This table collects calculated effective electron mass and mean nearest-neighbour distance for 12 crystals that contain indium, obtained with PBEsol as implemented in Quantum ESPRESSO.

| crystal | electron mass (mₑ) | mean nearest-neighbour distance (Å) |
|---|---|---|
| Al2InCu3O6 (C2/m) | 0.60 | 1.8828 |
| GaIn2Cu3O6 (P-3m1) | 0.49 | 1.9014 |
| Al4GaIn3O12 (R3) | 0.30 | 1.9220 |
| Zn2Al3InO8 (R-3m) | 0.30 | 1.9473 |
| ScIn3O6 (Cm) | 0.25 | 2.0658 |
| Y6ScInN8 (C2/m) | 0.26 | 2.3660 |
| Ga5InAs3P3 (Pm) | 0.05 | 2.3910 |
| AlGa2In2P5 (Imm2) | 0.13 | 2.4038 |
| AlGaIn2S6 (R3) | 0.10 | 2.4201 |
| AlIn3P4 (Amm2) | 0.09 | 2.4527 |
| AlIn3P4 (Cm) | 0.09 | 2.4527 |
| Al3InSbAs3 (Cm) | 0.10 | 2.5030 |

Among these crystals, the largest mean nearest-neighbour distance belongs to Al3InSbAs3, at 2.5030 Å, and the smallest to Al2InCu3O6, at 1.8828 Å. Crystals with a larger mean nearest-neighbour distance mostly have a smaller effective electron mass. For Al3InSbAs3 and Ga5InAs3P3, the tendency is reversed. Although Al3InSbAs3 has the larger mean nearest-neighbour distance (2.5030 Å against 2.3910 Å), its effective electron mass of 0.10 mₑ is larger than that of Ga5InAs3P3, 0.05 mₑ. Calculations of this kind do not show whether all of these crystals can be made. Some of them exist only on paper.